The table below lists the gap between filled and empty levels and maximum atomic spin moment of 9 point defects in crystals that contain silicon, calculated with HSE03 in the unnamed plane-wave code. The crystal structures used here had been relaxed beforehand with PBEsol.

| crystal | crystal structure | defect | gap between filled and empty levels (eV) | max. spin moment of an atom (μB) |
|---|---|---|---|---|
| TiSiC2 | R3m | In-doped, cell of 28 atoms | 0.0 | 0.1 |
| Si2SnO6 | C2 | Al-doped, cell of 36 atoms | 0.3 | 0.2 |
| HfSiC2 | Cm | B-doped, cell of 32 atoms | 0.2 | 0.2 |
| Si3Ge3N8 | Cc | N-on-Si antisite (site 1 of 3), cell of 28 atoms | 1.4 | 0.3 |
| SiGe3O8 | C2 | B-doped, cell of 48 atoms | 1.1 | 0.3 |
| TiSiO4 | P2 | Cl-doped, cell of 36 atoms | 0.9 | 0.3 |
| YScSiO5 | C2 | middle pair of F dopants, cell of 32 atoms | 0.5 | 0.4 |
| SiGeSn2O8 | Cmm2 | Nb-doped, cell of 48 atoms | 1.1 | 0.5 |
| MgZnSi2O6 | R3 | 25% V | 2.7 | 0.8 |

On the whole, the larger the maximum atomic spin moment, the larger the gap between filled and empty levels. YScSiO5 (middle pair of F dopants) goes against the trend when set beside the N-on-Si antisite in Si3Ge3N8. Its maximum atomic spin moment is larger, 0.4 μB against 0.3 μB, while its gap between filled and empty levels is smaller, 0.5 eV against 1.4 eV.

The 6 crystals that contain oxygen have a mean maximum atomic spin moment of 0.4 μB, compared with 0.2 μB for the rest. In-doped TiSiC2 and MgZnSi2O6 with 25% V mark the lower and upper limits of the maximum atomic spin moment, with 0.1 μB and 0.8 μB respectively.